Electron affinity, minimum direct gap and ionisation energy across a set of films with (010) faces

Here are the electron affinity, minimum direct gap and ionisation energy I got for 6 films with (010) faces. All values were calculated in VASP 6.6.1 with r2SCAN+D4. The structures were not relaxed in these runs, as that had already been done with PBEsol.

```
crystal	crystal structure	film	electron affinity (eV)	minimum direct gap (eV)	ionisation energy (eV)
Sr2CN2Cl2(010)	C2/m	6.3 Å	1.15	3.611	4.75
CdBiBrO2(010)	P2_1/m	8.4 Å	3.23	3.345	6.55
Al2GaInN4(010)	Cm	8.1 Å	3.82	1.843	5.66
Ag2Te(010)	P2_1/c	4.4 Å	3.85	0.502	4.35
BiSb3Te4Se2(010)	Cm	8.4 Å	4.10	0.971	5.02
Zn3Hg2SeS4(010)	Imm2	7.9 Å	4.21	1.320	5.53
```

Zn3Hg2SeS4(010) had the largest electron affinity in the table (4.21 eV), and Sr2CN2Cl2(010) had the smallest electron affinity (1.15 eV). There was a general tendency for a larger minimum direct gap to go with a smaller electron affinity. Zn3Hg2SeS4(010) and Ag2Te(010) did not fit this. The minimum direct gap of Zn3Hg2SeS4(010) was larger (1.320 eV against 0.502 eV), but its electron affinity was larger, 4.21 eV against 3.85 eV.